### Crystals of space group P3m1, calculated band gap, volume per atom, density and formation energy

17 crystals of space group P3m1. Columns: band gap, volume per atom, density and formation energy. Values calculated with r2SCAN, run in VASP.

```
crystal,band gap (eV),volume per atom (Å³),density (g/cm³),formation energy (eV/atom)
MgSnTeSe,0.48,33.8,4.290,-0.65
KNa5Sb2,0.88,31.3,2.638,-0.56
Al3Bi2As,0.00,28.9,5.504,-0.14
GaIn4B3Sb8,0.00,27.6,5.775,0.23
ZnCd3Se2S2,1.15,25.6,5.064,-0.76
Mg4Se3S,3.46,25.2,3.011,-1.51
Zn5HgTe3S3,0.47,25.1,5.552,-0.57
Ge5SnTeSe5,0.43,25.1,5.541,-0.18
LuZnCuAs2,0.26,18.9,7.968,-0.76
Si3GeO8,5.48,17.8,2.215,-2.68
Y2AlInN4,1.49,15.6,4.992,-1.18
HfTi3Al2C2,0.00,14.6,5.703,-0.80
HfTiPC,0.00,14.0,8.007,-0.96
KLaMgH6,3.25,11.7,3.285,-0.44
HfNbCN,0.00,11.4,10.820,-1.26
TaSi4C5,0.00,11.1,5.265,-0.18
TiNbVN3,0.00,9.6,6.712,-1.43
```

Crystals with a higher density mostly have a smaller band gap. LuZnCuAs2 and Al3Bi2As go against the trend. Density: 7.968 g/cm³ and 5.504 g/cm³. Band gap: 0.26 eV and 0.00 eV, so the band gap of LuZnCuAs2 is larger. The 3 crystals that contain magnesium average 2.40 eV in band gap. The others average 0.73 eV.